This table collects calculated mean nearest-neighbour distance and formation energy for 13 crystals that contain tantalum, obtained with r2SCAN in VASP 6.6.1.

```json
[
  {"crystal": "Ba3Ta2SnO9", "structure": "P6_3/mmc", "mean nearest-neighbour distance (Å)": 2.17, "formation energy (eV/atom)": -2.96},
  {"crystal": "Ta2O5", "structure": "I4/mmm", "mean nearest-neighbour distance (Å)": 1.91, "formation energy (eV/atom)": -2.94},
  {"crystal": "Li7TaO6", "structure": "R3", "mean nearest-neighbour distance (Å)": 1.91, "formation energy (eV/atom)": -2.43},
  {"crystal": "ZrTi2Ta2N5", "structure": "R3m", "mean nearest-neighbour distance (Å)": 2.17, "formation energy (eV/atom)": -1.57},
  {"crystal": "HfTaNbN3", "structure": "P3m1", "mean nearest-neighbour distance (Å)": 2.21, "formation energy (eV/atom)": -1.39},
  {"crystal": "TaNb2P3", "structure": "Cm", "mean nearest-neighbour distance (Å)": 2.54, "formation energy (eV/atom)": -1.07},
  {"crystal": "TaNb5C3N3", "structure": "P-62m", "mean nearest-neighbour distance (Å)": 2.19, "formation energy (eV/atom)": -0.99},
  {"crystal": "Hf2TaWC4", "structure": "C2/m", "mean nearest-neighbour distance (Å)": 2.24, "formation energy (eV/atom)": -0.78},
  {"crystal": "Ta2RuN3", "structure": "P3", "mean nearest-neighbour distance (Å)": 2.07, "formation energy (eV/atom)": -0.72},
  {"crystal": "Zr2TiTaSi8", "structure": "Amm2", "mean nearest-neighbour distance (Å)": 2.53, "formation energy (eV/atom)": -0.52},
  {"crystal": "TiTaSi2", "structure": "Pm", "mean nearest-neighbour distance (Å)": 2.57, "formation energy (eV/atom)": -0.37},
  {"crystal": "Ta7Co6", "structure": "R-3m", "mean nearest-neighbour distance (Å)": 2.54, "formation energy (eV/atom)": -0.15},
  {"crystal": "TiTaW5Mo", "structure": "R3m", "mean nearest-neighbour distance (Å)": 2.72, "formation energy (eV/atom)": -0.06}
]
```

Crystals with a higher formation energy mostly have a larger mean nearest-neighbour distance as well. The tendency does not hold for Ta2RuN3 and HfTaNbN3. Although the formation energy of Ta2RuN3 is higher (−0.72 eV/atom against −1.39 eV/atom), its mean nearest-neighbour distance is smaller (2.07 Å against 2.21 Å).